Crystals that contain selenium: elastic constant C11, elastic constant C44, electronic permittivity and elastic constant C12

For 16 crystals that contain selenium, the elastic constant C11, elastic constant C44, electronic permittivity and elastic constant C12 were computed with PBE+D3(BJ), using VASP 6.6.1. The results are given in the table.

```
crystal             C11 (GPa)  C44 (GPa)  electronic relative permittivity  C12 (GPa)
Al2SeS (P6_3mc)         101.9          9                             6.358         27
AlGaSeS (P3m1)          101.6          9                             6.733         27
MgAl2Se2S2 (R-3m)        97.5         12                             5.431         35
SiSeS (P3m1)            182.9         12                             8.657         42
Hf3SeS5 (P3m1)          142.5         12                             9.845         27
Mo2SeS3 (P3m1)          220.0         22                            13.278         51
ZnSe (wurtzite)         101.2         22                             7.092         49
MoSeS (P6_3mc)          208.3         22                            13.725         47
W2SeS3 (P3m1)           240.3         22                            12.066         48
WSeS (P-6m2)            228.0         23                            12.423         44
WSeS (P6_3mc)           227.1         23                            12.447         44
WMoSe4 (P-6m2)          193.2         23                            13.730         39
WSe2 (P6_3/mmc)         201.3         23                            13.090         37
MoSe2 (R3m)             186.4         24                            14.666         43
MoTeSe (P6_3mc)         159.2         27                            16.555         34
ZnSe (zinc blende)       85.1         38                             7.230         52
```

Crystals with a higher elastic constant C44 mostly have a higher electronic permittivity as well, though this is a tendency and not a strict rule. Compare ZnSe (zinc blende) with MoSeS. Although ZnSe (zinc blende) has the higher elastic constant C44 (38 GPa versus 22 GPa), its electronic permittivity of 7.230 is lower than the 13.725 of MoSeS.